# Calculated substitution energy, distance to the site's neighbours and density of states near the Fermi level of aluminium-doped crystals that contain boron

This table contains 11 aluminium-doped crystals that contain boron and their substitution energy, distance to the site's neighbours and density of states near the Fermi level, each calculated with PBEsol in the unnamed code.

```
crystal  crystal structure                      defect  substitution energy (eV)  mean distance to neighbours (Å)  DOS within 0.4 eV of the Fermi level (states/eV per atom)
YB4                 P4/mbm  Al-doped, cell of 40 atoms                     5.256                             1.95                                                      0.127
HfB2                P6/mmm  Al-doped, cell of 54 atoms                     3.863                             1.99                                                      0.097
WB3                   R-3m  Al-doped, cell of 32 atoms                     3.820                             1.98                                                      0.113
MnB2                P6/mmm  Al-doped, cell of 24 atoms                     3.522                             1.99                                                      0.303
YB6                  Pm-3m  Al-doped, cell of 28 atoms                     3.402                             2.02                                                      0.139
ZrB2                P6/mmm  Al-doped, cell of 24 atoms                     3.377                             2.01                                                      0.110
NbB                   Cmcm  Al-doped, cell of 28 atoms                     2.770                             2.10                                                      0.251
Fe2B                I4/mcm  Al-doped, cell of 24 atoms                     2.352                             2.26                                                      0.871
Co2B                I4/mcm  Al-doped, cell of 24 atoms                     1.796                             2.25                                                      1.071
Ru2B3             P6_3/mmc  Al-doped, cell of 40 atoms                     1.739                             2.32                                                      0.241
Fe5SiB2             I4/mcm  Al-doped, cell of 32 atoms                     1.189                             2.41                                                      0.902
```

Across the table, the substitution energy generally falls as the distance to the site's neighbours rises. Al-doped HfB2 and Al-doped WB3 run against this tendency: Al-doped HfB2 has the larger distance to the site's neighbours (1.99 Å against 1.98 Å), yet its substitution energy is higher (3.863 eV against 3.820 eV). Al-doped YB4 shows the highest substitution energy, 5.256 eV, while Al-doped Fe5SiB2 shows the lowest substitution energy, 1.189 eV.

All defects are neutral, and their energies refer to atoms exchanged with the pure elements.